### Worked example with point defects in crystals that contain gallium: maximum gap near the Fermi level and change in volume per atom

In this example, VASP and PBEsol were used to calculate the maximum gap near the Fermi level and change in volume per atom for 8 point defects in crystals that contain gallium, and the results are collected in the table below.

```
crystal     crystal structure                                          defect  max. gap near the Fermi level (eV)  change in volume (%)
ScGaCu2O4               P-3m1                      Si-doped, cell of 32 atoms                                0.68                  -0.2
Ga2InN3                 I-4m2  16.7% C, +2% biaxial strain in the (001) plane                                0.70                   1.2
GaInP2                     Cm                                        12.5% Sn                                0.81                   0.7
ScZnGaO4                  R3m                      Cd-doped, cell of 28 atoms                                2.02                   1.6
AlGa2N3                    Cm                                         8.33% C                                2.06                   1.1
GaAlN2                   P3m1                                          25% Zn                                2.51                   1.6
Sc3Al2GaN6                 Cm                      In-doped, cell of 24 atoms                                2.71                   3.9
AlGa3O6                    R3                      In-doped, cell of 40 atoms                                2.89                   2.9
```

The largest change in volume per atom belongs to In-doped Sc3Al2GaN6, at 3.9 %. At the other end sits Si-doped ScGaCu2O4, whose change in volume per atom of -0.2 % is the smallest in the table. As a general pattern, the maximum gap near the Fermi level tends to be larger where the change in volume per atom is larger. Some crystals may not follow it. Exceptions do occur, such as Ga2InN3 with 16.7% C compared with GaInP2 with 12.5% Sn. With 1.2 % against 0.7 %, Ga2InN3 with 16.7% C has the larger change in volume per atom, but its maximum gap near the Fermi level (0.70 eV) is smaller than that of GaInP2 with 12.5% Sn (0.81 eV).